## Point defects in crystals that contain selenium, computed maximum atomic spin moment and gap between filled and empty levels

Below are 8 point defects in crystals that contain selenium. For each, maximum atomic spin moment and gap between filled and empty levels were calculated with WC, using SIESTA. The structures used here come from a relaxation with PBEsol. That step came first.

\begin{tabular}{lrrrr}
\hline
crystal & crystal structure & defect & max. spin moment of an atom (μB) & gap between filled and empty levels (eV) \\
\hline
PbPSe3 & P2\_1/c & I-doped, cell of 40 atoms & 0.281 & 0.138 \\
AlCuSe2 & I-42d & Cu-on-Al antisite, cell of 32 atoms & 0.002 & 0.000 \\
CdSeO3 & Pnma & 8.33\% N & 0.680 & 0.564 \\
ZnCr2Se2O2 & Cm & Se vacancy (site 1 of 3), cell of 27 atoms & 3.772 & 0.059 \\
Zn5Te2Se2S & R3m & Zn vacancy (next to 4 Te), cell of 29 atoms & 0.023 & 0.000 \\
GaSe & – & Se-on-Ga antisite, sheet, cell of 36 atoms & 0.366 & 0.000 \\
GeSb2Te3Se & – & Ge vacancy, sheet, cell of 27 atoms & 0.011 & 0.000 \\
In2SeS & – & As-doped, sheet, cell of 32 atoms & 0.393 & 0.197 \\
\hline
\end{tabular}

Crystals with a larger maximum atomic spin moment mostly have a larger gap between filled and empty levels as well. The Se vacancy in ZnCr2Se2O2 does not follow this. Its maximum atomic spin moment is larger than that of As-doped In2SeS, 3.772 μB against 0.393 μB. Yet its gap between filled and empty levels is smaller: 0.059 eV against 0.197 eV.